Bulk modulus and minimum optical phonon frequency for crystals that contain copper

Listed: 11 crystals that contain copper, with their bulk modulus and minimum optical phonon frequency from SevenNet-0 calculations in SevenNet 0.13.0.

```
crystal              bulk modulus (GPa)  min. optical phonon at Γ (cm⁻¹)
Co3Cu4Pt (P3m1)                     161                            28.85
Sc2Al3InCu3O12 (Cm)                 161                            53.56
AlCuPt (P3m1)                       153                            72.79
Co2CuPd (P4mm)                      147                           107.58
InCuAgIr (Pmmm)                     134                            81.02
La2Cu2PbO6 (I4/mmm)                 128                           -30.17
Al2CuAg (Cm)                        110                            89.93
AlGaCu2O4 (Pc)                       99                            33.16
SrCuPt (Imma)                        95                            81.69
Ga2CuPSe2 (I-4m2)                    67                            58.97
CuInS2 (P6_3/mmc)                    54                            15.42
```

The minimum optical phonon frequency is highest for Co2CuPd (107.58 cm⁻¹) and lowest for La2Cu2PbO6 (-30.17 cm⁻¹). Minimum optical phonon frequency and bulk modulus appear unrelated in these data.

Imaginary phonon frequencies appear in the table as negative values. A structure with such a frequency is not stable in the form computed.